For 11 crystals that contain yttrium, the mean nearest-neighbour distance and band gap below were calculated with PBE in CP2K 2026.2. Mean atomic masses are taken from the formula and were not calculated.

```
crystal,mean nearest-neighbour distance (Å),mean atomic mass (u),band gap (eV)
YBr3 (ReO3 type),2.7877,82,2.94
YBi2ClO4 (P4/mmm),2.4343,76,1.21
YAuTe2 (R3m),2.8633,135,0.00
YAl2InO6 (R32),1.9659,35,2.17
Y2CdP2Br2 (R3m),2.6909,73,0.45
YMgAuPb (F-43m),3.1388,129,0.00
YNi2Rh3 (Cmmm),2.5807,86,0.00
Y2Al3N5 (I4/mmm),1.9936,33,0.35
YMgIr (Imma),2.7847,102,0.00
Lu2Y2S3O3 (C2),2.2801,67,3.03
Y2CO (R-3m),2.4732,51,0.00
```

YMgAuPb has the largest mean nearest-neighbour distance in the table (3.1388 Å), and YAl2InO6 has the smallest (1.9659 Å). As a rule, a higher mean atomic mass goes with a larger mean nearest-neighbour distance in this table. One exception: YBi2ClO4 has a higher mean atomic mass than Y2CdP2Br2 (76 u against 73 u), while its mean nearest-neighbour distance is smaller (2.4343 Å against 2.6909 Å).